We calculated lattice parameter a and density for 6 crystals of space group I4/mmm. The method was vdW-DF-cx. The program was Quantum ESPRESSO 7.5. The results are listed below. The mean atomic mass is not a result of the calculations. It follows from the formula.

\begin{tabular}{lrrr}
\hline
crystal & mean atomic mass (u) & a (Å) & density (g/cm³) \\
\hline
CaNi2Si2 & 42.7 & 3.955 & 4.726 \\
YFe2Si2 & 51.4 & 3.924 & 5.869 \\
YNi2Si2 & 52.5 & 3.935 & 5.960 \\
YPd2Si2 & 71.6 & 4.108 & 7.096 \\
Hf2Nb2PC2N & 76.5 & 4.702 & 9.937 \\
CaAu2Si2 & 98.0 & 4.324 & 8.713 \\
\hline
\end{tabular}

The lattice parameter a ranges from 3.924 Å for YFe2Si2 to 4.702 Å for Hf2Nb2PC2N. Where the lattice parameter a is larger, the density is usually higher too. CaNi2Si2 and YFe2Si2 run against this tendency. The lattice parameter a of CaNi2Si2 is larger, at 3.955 Å against 3.924 Å. Yet its density is lower, at 4.726 g/cm³ against 5.869 g/cm³.